# Crystals with the half-Heusler structure that contain tin: minimum optical phonon frequency, volume per atom and linear thermal expansion coefficient at 300 K

For 10 crystals with the half-Heusler structure that contain tin, the minimum optical phonon frequency, volume per atom and linear thermal expansion coefficient at 300 K are given in the following table. The values were obtained from calculations with PET-OMAD-S in UPET.

```
crystal	min. optical phonon at Γ (cm⁻¹)	volume per atom (Å³)	linear thermal expansion at 300 K (×10⁻⁶/K)
LuAuSn	126.52	23.64	13.26
MgAuSn	132.16	21.97	17.45
LiInSn	148.09	24.83	20.88
HfPdSn	149.31	20.65	7.77
MgZnSn	156.55	21.26	26.18
ScAgSn	159.30	22.07	12.41
MgCuSn	160.79	19.38	17.40
ScCuSn	183.36	19.36	13.28
TiPtSn	184.26	19.41	7.69
TiNiSn	225.72	16.85	9.06
```

It can be seen that volume per atom and minimum optical phonon frequency mostly run in opposite directions: the crystals with a larger volume per atom usually have a lower minimum optical phonon frequency. Not all crystals follow the trend, as ScAgSn and HfPdSn show. The volume per atom is larger for ScAgSn (22.07 Å³ versus 20.65 Å³), but the minimum optical phonon frequency of ScAgSn, 159.30 cm⁻¹, is higher than that of HfPdSn, 149.31 cm⁻¹. The lowest minimum optical phonon frequency in this set, 126.52 cm⁻¹, belongs to LuAuSn, and the highest minimum optical phonon frequency, 225.72 cm⁻¹, belongs to TiNiSn.